Table of minimum optical phonon frequency, lattice parameter a, maximum zone-centre phonon frequency without LO shift and density for crystals of the CdI2 type

The table lists the minimum optical phonon frequency, lattice parameter a, maximum zone-centre phonon frequency without LO shift and density of 9 crystals of the CdI2 type. All values were calculated with PBE+D3(BJ) in GPAW 26.7.0.

| crystal | min. optical phonon at Γ (cm⁻¹) | a (Å) | max. phonon at Γ, no LO shift (cm⁻¹) | density (g/cm³) |
|---|---|---|---|---|
| IrTe2 | 123.6 | 3.9294 | 177.6 | 10.55 |
| RhTe2 | 115.3 | 3.9089 | 195.5 | 8.56 |
| PtSe2 | 159.1 | 3.7715 | 216.3 | 9.90 |
| NbTe2 | 113.4 | 3.6218 | 260.5 | 7.77 |
| Al2Sn | 50.9 | 3.1138 | 292.9 | 4.80 |
| MgBr2 | 94.0 | 3.8171 | 302.9 | 3.87 |
| TiSe2 | 140.5 | 3.4809 | 312.1 | 5.57 |
| PtS2 | 294.8 | 3.5840 | 331.8 | 8.34 |
| VS2 | 255.6 | 3.1460 | 447.2 | 3.98 |

Crystals with a larger lattice parameter a mostly have a lower maximum zone-centre phonon frequency without LO shift. There are exceptions. Compare PtS2 and Al2Sn. PtS2 has the larger lattice parameter a, 3.5840 Å against 3.1138 Å. But its maximum zone-centre phonon frequency without LO shift is higher, 331.8 cm⁻¹ against 292.9 cm⁻¹.

MgBr2 and NbTe2 also break the trend. Lattice parameter a: 3.8171 Å for MgBr2, 3.6218 Å for NbTe2. Maximum zone-centre phonon frequency without LO shift: 302.9 cm⁻¹ for MgBr2, 260.5 cm⁻¹ for NbTe2. So MgBr2 has the larger lattice parameter a but the higher maximum zone-centre phonon frequency without LO shift. 3 crystals in the table contain tellurium. Their mean lattice parameter a is 3.8200 Å, against 3.4855 Å for the rest. Compare Al2Sn (lattice parameter a 3.1138 Å, maximum zone-centre phonon frequency without LO shift 292.9 cm⁻¹) with VS2 (lattice parameter a 3.1460 Å, maximum zone-centre phonon frequency without LO shift 447.2 cm⁻¹). The lattice parameter a is close, the maximum zone-centre phonon frequency without LO shift is clearly different. The largest lattice parameter a belongs to IrTe2 (3.9294 Å). The smallest lattice parameter a belongs to Al2Sn (3.1138 Å).